**Point defects in crystals that contain antimony compared by maximum shift of a host atom, defect formation energy and outward shift of the neighbours**

Calculated with MACE-MPA-0 in MACE, the maximum shift of a host atom, defect formation energy and outward shift of the neighbours of 8 point defects in crystals that contain antimony are collected in the table below.

| crystal | crystal structure | defect | max. shift of a host atom (Å) | defect formation energy (eV) | mean outward shift of neighbours (Å) |
|---|---|---|---|---|---|
| K4AgAuSb2 | C2/m | Sb-on-Au antisite, cell of 32 atoms | 0.5 | 0.90 | 0.467 |
| GaIn3Sb4 | R3m | In-on-Sb antisite (site 4 of 4), cell of 32 atoms | 0.1 | 0.87 | −0.026 |
| Ga3Sb2As | Imm2 | Sb-on-As antisite, cell of 30 atoms | 0.1 | 0.32 | 0.134 |
| BiSbTe2Se | – | Se vacancy (next to 4 Bi and 2 Sb), sheet, cell of 19 atoms | 0.3 | 1.52 | −0.136 |
| Al6SbAs5 | P3m1 | As-on-Al antisite (site 4 of 6), cell of 48 atoms | 0.1 | 1.91 | 0.078 |
| AlGaIn2Sb4 | Pm | Al-on-Ga antisite, cell of 32 atoms | 0.0 | 0.00 | −0.008 |
| Al4Sb2AsP | R3m | As-on-P antisite, cell of 32 atoms | 0.1 | 0.11 | 0.065 |
| B3SbAsP | P3m1 | As vacancy, cell of 23 atoms | 1.0 | 3.04 | 0.813 |

Defect formation energy and maximum shift of a host atom tend to rise together here, with some exceptions. Against the tendency, the As-on-Al antisite in Al6SbAs5 shows a higher defect formation energy than the Sb-on-Au antisite in K4AgAuSb2 (1.91 eV vs. 0.90 eV), while its maximum shift of a host atom is smaller (0.1 Å vs. 0.5 Å). Of the crystals in the table, 3 contain gallium. Their mean maximum shift of a host atom is 0.1 Å, compared with 0.4 Å for the remainder. Maximum shift of a host atom ranges from 0.0 Å for the Al-on-Ga antisite in AlGaIn2Sb4 up to 1.0 Å for the As vacancy in B3SbAsP. Defect energies here are for neutral defects, with atoms exchanged with the pure elements.